The values of ionisation energy, minimum direct gap and electron affinity shown here for 7 films that contain arsenic were obtained from calculations with revPBE+D3(BJ), run in CP2K. All crystals were first relaxed with PBEsol, and the calculations were then performed on the relaxed structures.

```json
[
  {"crystal": "Sb2AsS2(110)", "crystal structure": "C2/m", "film": "14.7 Å", "ionisation energy (eV)": 5.1, "minimum direct gap (eV)": 0.42, "electron affinity (eV)": 4.8},
  {"crystal": "GaIn3AsN3(11-20)", "crystal structure": "P3m1", "film": "5.4 Å", "ionisation energy (eV)": 4.7, "minimum direct gap (eV)": 0.55, "electron affinity (eV)": 4.5},
  {"crystal": "AlInBAs3(100)", "crystal structure": "Imm2", "film": "3.8 Å", "ionisation energy (eV)": 4.4, "minimum direct gap (eV)": 0.61, "electron affinity (eV)": 3.8},
  {"crystal": "GaAlAs2(11-20)", "crystal structure": "R3m", "film": "10.1 Å", "ionisation energy (eV)": 5.1, "minimum direct gap (eV)": 1.18, "electron affinity (eV)": 4.3},
  {"crystal": "Al5SbAs4(11-20)", "crystal structure": "R3m", "film": "8.2 Å", "ionisation energy (eV)": 5.2, "minimum direct gap (eV)": 1.28, "electron affinity (eV)": 4.2},
  {"crystal": "Al2Ga2InAs5(100)", "crystal structure": "I-4m2", "film": "4.1 Å", "ionisation energy (eV)": 5.0, "minimum direct gap (eV)": 1.45, "electron affinity (eV)": 3.5},
  {"crystal": "Ga3InAs2P2(010)", "crystal structure": "Cm", "film": "8.0 Å", "ionisation energy (eV)": 5.0, "minimum direct gap (eV)": 1.57, "electron affinity (eV)": 3.8}
]
```

In most pairs of crystals, the one with the larger electron affinity has the smaller minimum direct gap. The comparison of Al5SbAs4(11-20) with AlInBAs3(100) runs against the tendency: the electron affinity of Al5SbAs4(11-20) is larger (4.2 eV against 3.8 eV), whereas its minimum direct gap is larger (1.28 eV against 0.61 eV).